Let us work through a set of 11 crystals of space group P4/mmm. Their elastic constant C12 and formation energy were calculated with SevenNet at the SevenNet-0 level and are listed below.

| crystal | C12 (GPa) | formation energy (eV/atom) |
|---|---|---|
| Y2ScClO4 | 67.1 | -3.1568 |
| Ba2LiScO4 | 41.9 | -2.6997 |
| CsLaGe2O6 | 103.3 | -1.9597 |
| Ca2IrSnO6 | 145.6 | -1.7664 |
| Cs2HgPbBr6 | 10.7 | -1.2648 |
| TiPbTeO2 | 140.9 | -1.2497 |
| YPbPS | 72.8 | -1.0489 |
| Al2CoRu | 169.6 | -0.6752 |
| TaAl5CuMo | 154.2 | -0.2301 |
| HfVGe2 | 157.6 | -0.1841 |
| TaCo2Cu | 234.7 | -0.0643 |

- Of all the crystals listed, TaCo2Cu has the highest elastic constant C12, 234.7 GPa, while Cs2HgPbBr6 has the lowest, 10.7 GPa.
- Comparing the columns, crystals with a higher elastic constant C12 mostly have a higher formation energy as well.
- An exception appears with Ca2IrSnO6 and YPbPS. Although Ca2IrSnO6 has the higher elastic constant C12 (145.6 GPa against 72.8 GPa), its formation energy of -1.7664 eV/atom is lower than the -1.0489 eV/atom of YPbPS.